**Results for copper interstitials in crystals that contain silicon: maximum shift of a host atom and defect formation energy**

This page gives calculated maximum shift of a host atom and defect formation energy for 18 copper interstitials in crystals that contain silicon. The calculations were done in VASP at the PBE level.

```
crystal    crystal structure                             defect  max. shift of a host atom (Å)  defect formation energy (eV)
CuSi2P3                 P3m1  Cu interstitial, cell of 25 atoms                          0.919                         0.664
Si7C                   P-43m  Cu interstitial, cell of 33 atoms                          0.082                         0.792
Si2P2O                Cmc2_1  Cu interstitial, cell of 31 atoms                          0.229                         1.266
Si8GeSn                  R3m  Cu interstitial, cell of 31 atoms                          0.051                         1.360
Si7Ge3                   R3m  Cu interstitial, cell of 31 atoms                          0.068                         1.462
Si                   diamond  Cu interstitial, cell of 33 atoms                          0.068                         1.529
TaWSi2C4                P3m1  Cu interstitial, cell of 33 atoms                          0.284                         2.109
In2SiGeO7                 Cm  Cu interstitial, cell of 34 atoms                          0.768                         2.810
MoSi2C3                 P3m1  Cu interstitial, cell of 25 atoms                          0.124                         2.847
SiGeN2O                   Cm  Cu interstitial, cell of 31 atoms                          0.193                         3.001
Si3Ge3N8                 P-6  Cu interstitial, cell of 29 atoms                          0.278                         3.770
Zn2SiO4                I-42d  Cu interstitial, cell of 29 atoms                          1.209                         3.877
GeSiC2                   R3m  Cu interstitial, cell of 29 atoms                          0.128                         4.385
SiO2                  P3_121  Cu interstitial, cell of 28 atoms                          0.416                         4.475
Si4SnC5                 P3m1  Cu interstitial, cell of 31 atoms                          0.143                         4.845
ZnSiN2                   R3m  Cu interstitial, cell of 29 atoms                          0.225                         4.930
SiC                   P6_3mc  Cu interstitial, cell of 49 atoms                          0.116                         5.897
Si2GeN4                   Cc  Cu interstitial, cell of 29 atoms                          0.543                         7.124
```

Of all crystals in the table, the Cu interstitial in Zn2SiO4 has the largest maximum shift of a host atom (1.209 Å) and the Cu interstitial in Si8GeSn the smallest maximum shift of a host atom (0.051 Å). The maximum shift of a host atom and the defect formation energy show no obvious trend against each other in this set. The 5 crystals that contain oxygen have a mean maximum shift of a host atom of 0.563 Å, the others one of 0.233 Å. The defect energies refer to neutral defects, with atoms taken from or given to the pure elements.